### Reading a table of crystals with the cubic Laves structure that contain zinc: density and lattice parameter a

Consider the following 12 crystals with the cubic Laves structure that contain zinc. Their density and lattice parameter a were calculated using VASP 6.6.1 at the PBEsol level, and the results are given in the table.

| crystal | density (g/cm³) | a (Å) |
|---|---|---|
| ZnAu2 | 13.88 | 7.604 |
| TaZn2 | 12.01 | 7.012 |
| HfZn2 | 10.87 | 7.231 |
| GdZn2 | 8.60 | 7.634 |
| NbZn2 | 8.56 | 7.027 |
| ZrZn2 | 7.63 | 7.285 |
| LaZn2 | 7.42 | 7.846 |
| TiZn2 | 6.83 | 7.029 |
| YZn2 | 6.64 | 7.603 |
| SrZn2 | 5.60 | 8.032 |
| MgZn2 | 5.39 | 7.257 |
| NaZn2 | 4.74 | 7.553 |

In this table there is no clear relation between the lattice parameter a and the density. Although ZnAu2 and YZn2 share practically the same lattice parameter a (7.604 Å, 7.603 Å), their densities of 13.88 g/cm³ and 6.64 g/cm³ are clearly apart. Where only one element changes, moving down its group, the density increases each time: TiZn2 6.83 g/cm³, ZrZn2 7.63 g/cm³, HfZn2 10.87 g/cm³. The density is highest for ZnAu2 (13.88 g/cm³) and lowest for NaZn2 (4.74 g/cm³).